Table of effective electron mass and minimum direct gap: crystals that contain zirconium

The table below lists the effective electron mass and minimum direct gap of 6 crystals that contain zirconium, all calculated with GLLB-SC in GPAW. The geometries were taken from an earlier relaxation performed with LDA.

```
crystal                electron mass (mₑ)  minimum direct gap (eV)
Cs2ZrF6 (P-3m1)                       3.1                     11.3
Ba4Zr3HfO12 (Im-3m)                   0.6                      6.4
BaSrZr2O6 (Fm-3m)                     0.6                      6.4
BaZr2PbO6 (P4/mmm)                    0.8                      6.2
ZrSi5N8 (I-4)                         0.5                      5.8
ZrPtGe (half-Heusler)                 0.9                      2.3
```

The minimum direct gaps and effective electron masses listed here do not follow each other in any evident way. Among the crystals listed, Cs2ZrF6 has the largest minimum direct gap, at 11.3 eV, while ZrPtGe has the smallest, at 2.3 eV.